Calculations with r2SCAN in the unnamed code gave the electronic permittivity and lattice parameter b of 7 crystals of space group P2/m, which are collected in the table below.

```
crystal       electronic relative permittivity   b (Å)
LuYF6                                      2.3  3.9014
LaLuF6                                     2.3  4.0287
LuScF6                                     2.5  3.7862
ZrTi3O8                                    6.4  3.0413
Li2YSbSe4                                  8.6  4.0525
Li2YSbTe2Se2                               9.5  4.2169
Li2YSbTe4                                 11.0  4.3396
```

Although their lattice parameter b was almost identical, 4.0287 Å for LaLuF6 and 4.0525 Å for Li2YSbSe4, the two differed clearly in electronic permittivity, with 2.3 against 8.6. The table showed a tendency for the electronic permittivity to be higher in crystals where the lattice parameter b was larger. Compared with ZrTi3O8, LaLuF6 had a larger lattice parameter b, 4.0287 Å against 3.0413 Å, and yet a lower electronic permittivity, 2.3 against 6.4, contrary to the tendency. The 3 crystals that contain lutetium had a mean electronic permittivity of 2.4, compared with 8.9 for the others.